We collect here the substitution energy and distance to the site's neighbours of 11 point defects in crystals that contain nitrogen. Each value was computed with MACE-MPA-0+D3(BJ) using MACE 0.3.16.

```
crystal,crystal structure,defect,substitution energy (eV),mean distance to neighbours (Å)
Ge3N4,P6_3/m,"O-doped, cell of 28 atoms",-1.713,1.94
YGa4InN6,P3m1,"O-doped, cell of 36 atoms",-2.008,2.15
Si2GeN4,P2_1/m,"C-doped, cell of 28 atoms",2.677,1.80
BN,–,"O-doped, sheet, cell of 32 atoms",-1.450,1.47
Sc2InN3,P-3m1,"C-doped, cell of 24 atoms",2.859,2.28
Si3Ge3N8,R3,"Sb-doped, cell of 28 atoms",2.534,1.99
Si3N4,P6_3/m,"C-doped, cell of 28 atoms",3.070,1.76
Ca2NCl,R-3m,"Ge-doped, cell of 28 atoms",3.406,2.72
SiGe5N8,Pm,"In-doped, cell of 28 atoms",2.320,2.06
Y2Sc3In2N7,Imm2,"Zr-doped, cell of 28 atoms",-4.490,2.27
In3P2N,Pm,"O-doped, cell of 24 atoms",-2.487,2.32
```

No systematic trend links the distance to the site's neighbours to the substitution energy in this set. Ge-doped Ca2NCl shows the largest distance to the site's neighbours in the table, with 2.72 Å. O-doped BN lies at the other end, with 1.47 Å. A mean distance to the site's neighbours of 2.25 Å is found for the 4 crystals that contain indium. The other crystals give a mean of 1.96 Å.

The defects are neutral. Their energies refer to atoms exchanged with the pure elements.